## Maximum atomic spin moment and substitution energy in point defects in crystals that contain tungsten

Calculated with PBEsol in VASP: maximum atomic spin moment and substitution energy of 6 point defects in crystals that contain tungsten.

```
crystal   crystal structure                            defect  max. spin moment of an atom (μB)  substitution energy (eV)
WSeS                      –  P-doped, sheet, cell of 36 atoms                              0.17                       2.0
Sr2NiWO6               I4/m        Fe-doped, cell of 40 atoms                              1.56                      -0.4
WMoN2                  Pmm2        Cr-doped, cell of 32 atoms                              1.78                      -0.5
Li2WO4               spinel         V-doped, cell of 28 atoms                              0.18                       1.6
Ba2CoWO6              Fm-3m        Cu-doped, cell of 40 atoms                              2.63                       0.8
CrWSi4                 C2/m        Mn-doped, cell of 36 atoms                              0.30                       0.2
```

Of all entries, P-doped WSeS shows the highest substitution energy (2.0 eV) and Cr-doped WMoN2 the lowest (-0.5 eV). Substitution energy and maximum atomic spin moment tend to move in opposite directions. A higher substitution energy usually comes with a smaller maximum atomic spin moment. Cu-doped Ba2CoWO6 and Fe-doped Sr2NiWO6 go against this. Cu-doped Ba2CoWO6 has the higher substitution energy (0.8 eV against -0.4 eV), yet its maximum atomic spin moment is larger: 2.63 μB against 1.56 μB. For these energies, the defects carry no charge and atoms are exchanged with the pure elements.